# Results for maximum atomic spin moment and degree of spin polarisation near the Fermi level of crystals of three elements

This table contains 7 crystals of three elements. Their maximum atomic spin moment and degree of spin polarisation near the Fermi level were computed in the unnamed code with RPBE. Relaxation of the crystal structures was carried out earlier with PBEsol.

```
crystal,max. spin moment of an atom (μB),degree of spin polarisation (%)
LaVZn2 (P4/mmm),1.6,2
Fe2NiRu (P4/mmm),2.3,12
LaZn2Fe (P4/mmm),2.4,44
FeNi2Pt (Cmmm),3.0,61
CoNi2Pt (Cmmm),1.9,70
MnCuF4 (Cmmm),3.7,100
MnCrF4 (Cmmm),4.1,100
```

A tendency is seen for the maximum atomic spin moment to rise with the degree of spin polarisation near the Fermi level: a higher degree of spin polarisation near the Fermi level mostly goes with a larger maximum atomic spin moment. One exception is given by CoNi2Pt, whose degree of spin polarisation near the Fermi level (70 %) is higher than that of LaZn2Fe (44 %) while its maximum atomic spin moment (1.9 μB) is smaller than that of LaZn2Fe (2.4 μB).